This page collects calculated distance to the site's neighbours and change in volume per atom for 16 point defects in crystals that contain gallium. The calculations were carried out in the unnamed code at the PBEsol level.

```
crystal,crystal structure,defect,mean distance to neighbours (Å),change in volume (%)
GaInBiAs,R3m,"Pb-doped, cell of 28 atoms",2.8630,1.617
Al2Ga4AsP5,Pmm2,25% Cd,2.5389,3.232
GaAlSb2,I-42d,"As-doped, cell of 32 atoms",2.5070,-1.438
GaIn2Sb3,P3m1,"Mg-doped, cell of 24 atoms",2.7812,0.825
Al2Ga2SnO8,C2/m,6.25% Cl,2.4632,7.115
Ga2InAs3,Cm,"S-doped, +0.8% biaxial strain in the (10-10) plane, cell of 24 atoms",2.5177,0.521
Al5GaAs3P3,P3m1,"Zn-doped, cell of 48 atoms",2.4038,-0.194
GaAgTe2,I-42d,"Pb-doped, cell of 32 atoms",2.9607,2.622
GaInSb2,C2,5.56% Se,2.6961,-0.069
Al4Ga4As5P3,Pm,"Ge-doped, cell of 32 atoms",2.4425,0.865
TaGaO4,P2/c,12.5% S,2.4061,10.386
Ga3AlAs4,P-4m2,"Hg-doped, +1% biaxial strain in the (001) plane, cell of 32 atoms",2.5909,1.163
GaIn4Sb5,R3m,"Zn-doped, cell of 30 atoms",2.6256,-1.780
AlGa2InSb4,Pmm2,25% Ge,2.5649,-5.192
GaP,zinc blende,"Ru-doped, cell of 54 atoms",2.2547,-0.435
Al2GaN3,P3m1,"Mg-doped, cell of 48 atoms",2.0276,0.873
```

For Pb-doped GaAgTe2, a distance to the site's neighbours of 2.9607 Å is calculated, which is the largest in the table. The smallest distance to the site's neighbours is that of Mg-doped Al2GaN3, 2.0276 Å. No clear relation between distance to the site's neighbours and change in volume per atom is seen in this table.